We calculated the bulk modulus and Debye temperature of 6 crystals of space group P-43m with PET-OMat-S+D3(BJ), using UPET. The results are collected in the table.

| crystal | bulk modulus (GPa) | elastic Debye temperature (K) |
|---|---|---|
| Ga3AlAs4 | 67.95 | 333 |
| Zn4TeSe3 | 58.11 | 253 |
| Mg3HgSe4 | 49.50 | 193 |
| Hg4TeS3 | 49.62 | 147 |
| Hg4TeSe3 | 43.27 | 141 |
| Mg3PbSe4 | 41.92 | 85 |

- There was a general trend in the table for the bulk modulus to be higher when the Debye temperature was higher.
- The trend did not hold for Mg3HgSe4 and Hg4TeS3: Mg3HgSe4 had the higher Debye temperature (193 K, against 147 K for Hg4TeS3), but its bulk modulus, 49.50 GPa, was lower than that of Hg4TeS3, 49.62 GPa.
- Ga3AlAs4 came out with the highest Debye temperature, 333 K, while Mg3PbSe4 had the lowest Debye temperature, 85 K.